The table below lists the maximum shift of a host atom, outward shift of the neighbours and maximum atomic spin moment of 7 phosphorus vacancies in crystals that contain phosphorus, all calculated with PBEsol in VASP.

```
crystal     crystal structure                                                                defect  max. shift of a host atom (Å)  mean outward shift of neighbours (Å)  max. spin moment of an atom (μB)
Co2P                   I4/mmm  P vacancy, +1.5% biaxial strain in the (001) plane, cell of 23 atoms                           0.06                                -0.059                              0.40
MgTi2P2O10             P2_1/c                                           P vacancy, cell of 29 atoms                           1.10                                 0.013                              0.38
GaAlP2                   P3m1                   P vacancy (next to 3 Al and 1 Ga), cell of 35 atoms                           0.20                                -0.200                              0.14
GaBP2                    P3m1                    P vacancy (next to 3 B and 1 Ga), cell of 35 atoms                           0.64                                 0.114                              0.09
Ga2AsP                    R3m                                           P vacancy, cell of 27 atoms                           0.72                                -0.219                              0.07
AlInP2                  P-4m2                            P vacancy (next to 4 Al), cell of 31 atoms                           0.20                                -0.169                              0.04
LaCo2P2                I4/mmm                                           P vacancy, cell of 24 atoms                           0.11                                 0.039                              0.00
```

The largest outward shift of the neighbours in the table belongs to the P vacancy in GaBP2 (0.114 Å), and the smallest to the P vacancy in Ga2AsP (-0.219 Å). The maximum shift of a host atom does not follow the outward shift of the neighbours in any recognisable pattern across this set.